**Calculated surface energy and mean nearest-neighbour distance for films with (010) faces**

The table lists the surface energy and mean nearest-neighbour distance of 18 films with (010) faces. All values were calculated with MACE-MPA-0 in MACE 0.3.16.

\begin{tabular}{lrrrr}
\hline
crystal & crystal structure & film & surface energy (J/m²) & mean nearest-neighbour distance (Å) \\
\hline
Y2HfGeO7(010) & Cm & 13.9 Å & 1.2 & 1.925 \\
TiNb3O8(010) & Cmmm & 6.9 Å & 0.5 & 1.942 \\
Ti3NbCN3(010) & Cm & 4.5 Å & 2.9 & 2.058 \\
ZrO2(010) & P2\_1/c & 13.1 Å & 2.1 & 2.071 \\
ZrHfO4(010) & Pc & 15.2 Å & 1.5 & 2.086 \\
Ta2WCN2(010) & Amm2 & 13.2 Å & 2.4 & 2.150 \\
Hf2CN(010) & Pmmn & 4.5 Å & 1.8 & 2.154 \\
Hf4CN(010) & Cmmm & 3.8 Å & 2.0 & 2.190 \\
VCoSi(010) & Pnma & 7.0 Å & 2.7 & 2.326 \\
Al2AsP(010) & Pmc2\_1 & 6.8 Å & 0.6 & 2.394 \\
HfTiSi2(010) & P2\_1/m & 5.5 Å & 1.8 & 2.482 \\
ZnAs(010) & Pbca & 3.7 Å & 0.4 & 2.502 \\
YAl3Ni(010) & Pnma & 6.0 Å & 1.3 & 2.512 \\
FeSb2(010) & Pnnm & 16.1 Å & 0.9 & 2.541 \\
W3MoSi8(010) & Cmmm & 7.9 Å & 2.3 & 2.561 \\
W2MoSi6(010) & Fmmm & 15.7 Å & 2.2 & 2.577 \\
VMo4(010) & Fmmm & 6.7 Å & 2.8 & 2.648 \\
CaSn(010) & Cmcm & 22.9 Å & 0.4 & 3.131 \\
\hline
\end{tabular}

A clear link between mean nearest-neighbour distance and surface energy is not seen here.